# Calculated mean nearest-neighbour distance, minimum direct gap, electron affinity and ionisation energy of films with (100) faces

Calculations with PBEsol in the unnamed code gave the mean nearest-neighbour distance, minimum direct gap, electron affinity and ionisation energy of 11 films with (100) faces. The table shows the results.

| crystal | crystal structure | film | mean nearest-neighbour distance (Å) | minimum direct gap (eV) | electron affinity (eV) | ionisation energy (eV) |
|---|---|---|---|---|---|---|
| ZrSe2(100) | P2_1/c | 19.2 Å | 2.61 | 0.238 | 5.31 | 5.6 |
| Cd4HgTe5(100) | I-4 | 15.4 Å | 2.75 | 0.753 | 4.38 | 5.1 |
| Zn3Hg3Se4S2(100) | – | 11 Å, S at the surface | 2.40 | 0.903 | 4.78 | 5.7 |
| BeAg2SnS4(100) | I-4 | 11.3 Å | 2.21 | 1.224 | 4.13 | 5.4 |
| TiWO5(100) | Pmn2_1 | 9.4 Å | 1.79 | 1.353 | 5.53 | 6.5 |
| Mg2Zn2HgSe5(100) | I-4m2 | 8.3 Å | 2.46 | 1.385 | 4.17 | 5.6 |
| KAgSb2S4(100) | C2 | 6.8 Å | 2.52 | 1.546 | 3.28 | 4.8 |
| TaZn2N3(100) | Cmc2_1 | 9.7 Å | 1.93 | 2.421 | 3.61 | 5.8 |
| LiGeBO4(100) | I-4 | 6.8 Å | 1.60 | 2.494 | 3.31 | 5.8 |
| HfO2(100) | P2_1/c | 5.0 Å | 1.99 | 3.646 | 3.77 | 7.4 |
| HfSiO4(100) | Pmn2_1 | 6.0 Å | 1.75 | 3.957 | 3.19 | 7.2 |

There is an inverse trend between the ionisation energy and the mean nearest-neighbour distance. Crystals with a higher ionisation energy mostly show a smaller mean nearest-neighbour distance. HfO2(100) and LiGeBO4(100) go against this trend. HfO2(100) has the higher ionisation energy of the two, 7.4 eV against 5.8 eV. Yet its mean nearest-neighbour distance is larger: 1.99 Å against 1.60 Å. With 5.7 eV and 5.8 eV, Zn3Hg3Se4S2(100) and LiGeBO4(100) hardly differ in ionisation energy. In mean nearest-neighbour distance they clearly do, with 2.40 Å and 1.60 Å. The lowest ionisation energy belongs to KAgSb2S4(100) (4.8 eV). The highest belongs to HfO2(100) (7.4 eV).